# Band gaps of crystals that contain tellurium

The table below gives the calculated band gaps of 8 crystals that contain tellurium, obtained with PBE in ABINIT 10.8.3. The crystal structures had been relaxed beforehand with PBEsol. The mean atomic mass is not a calculated result but follows from the formula. Calculations of this kind do not show whether all of these crystals can be made, and some exist only on paper.

<table>
<tr><th>crystal</th><th>structure</th><th>mean atomic mass (u)</th><th>band gap (eV)</th></tr>
<tr><td>Ba2CaTeO6</td><td>I4/m</td><td>53.83</td><td>3.247</td></tr>
<tr><td>Be4TeSe3</td><td>P-43m</td><td>50.07</td><td>2.002</td></tr>
<tr><td>Zn3BeTe4</td><td>R3m</td><td>89.44</td><td>1.708</td></tr>
<tr><td>GaInTe5</td><td>I-4</td><td>117.51</td><td>0.814</td></tr>
<tr><td>Zn2Cd2TeSe3</td><td>P3m1</td><td>90.01</td><td>0.557</td></tr>
<tr><td>Pb5TeSe4</td><td>C2/m</td><td>147.95</td><td>0.353</td></tr>
<tr><td>Pb6TeSe2S3</td><td>C2/m</td><td>135.41</td><td>0.335</td></tr>
<tr><td>CrFeTe2</td><td>P-3m1</td><td>90.76</td><td>0.000</td></tr>
</table>

The largest band gap belongs to Ba2CaTeO6 (3.247 eV), the smallest band gap to CrFeTe2 (0.000 eV). The mean atomic mass generally runs against the band gap: where one is larger, the other is usually lower. One exception is Pb5TeSe4, whose band gap of 0.353 eV is larger than the 0.000 eV of CrFeTe2, whilst its mean atomic mass, 147.95 u, is higher than 90.76 u.